Maximum shift of a host atom and outward shift of the neighbours of 15 point defects in crystals that contain silicon, from PET-MAD-S 1.6 calculations in UPET 0.3.1.

| crystal | crystal structure | defect | max. shift of a host atom (Å) | mean outward shift of neighbours (Å) |
|---|---|---|---|---|
| HfSiSe | P4/nmm | Si-on-Se antisite, −1% biaxial strain in the (001) plane, cell of 24 atoms | 0.048 | -0.035 |
| Si9Ge5 | R3m | Ge vacancy (site 5 of 5), cell of 41 atoms | 0.395 | -0.331 |
| MoSi3C4 | P3m1 | Si vacancy (site 3 of 3), cell of 31 atoms | 0.226 | 0.197 |
| W3Si5Ge | Fmm2 | W vacancy (next to 3 Ge and 7 Si), cell of 26 atoms | 0.206 | -0.016 |
| TiVSi2 | Pmmm | Ti vacancy, cell of 31 atoms | 0.112 | -0.082 |
| Si4GeC3 | P-43m | Si-on-Ge antisite, cell of 32 atoms | 0.019 | -0.019 |
| ZrTa3Si2 | Pmc2_1 | Zr-on-Ta antisite (next to 4 Si, 7 Ta and 4 Zr), cell of 24 atoms | 0.054 | 0.017 |
| LuRu2Si2 | I4/mmm | Lu-on-Ru antisite, cell of 25 atoms | 0.273 | 0.270 |
| Sr5Si2Se | P4/mmm | Si vacancy, cell of 31 atoms | 0.499 | 0.241 |
| Si2GeSn | Pmm2 | Ge vacancy, cell of 31 atoms | 0.511 | -0.273 |
| Si5GeSnC5 | Cm | Si vacancy (site 4 of 5), cell of 35 atoms | 1.852 | 0.024 |
| SiGe3 | P3m1 | Si vacancy (site 2 of 2), cell of 31 atoms | 0.438 | -0.221 |
| TaW3Si8 | C2/m | Si vacancy (site 2 of 4), cell of 35 atoms | 0.109 | -0.009 |
| SrAl2Si2 | P-3m1 | Si vacancy, cell of 29 atoms | 0.302 | -0.088 |
| HfPdSi | Pnma | Hf vacancy, cell of 23 atoms | 0.078 | -0.022 |

Maximum shift of a host atom and outward shift of the neighbours show no clear relation in this table. Crystals that contain carbon (3 of them) average 0.699 Å in maximum shift of a host atom, against 0.252 Å for the others. The Si vacancy in Si5GeSnC5 tops the table in maximum shift of a host atom with 1.852 Å, and the Si-on-Ge antisite in Si4GeC3 comes last with 0.019 Å.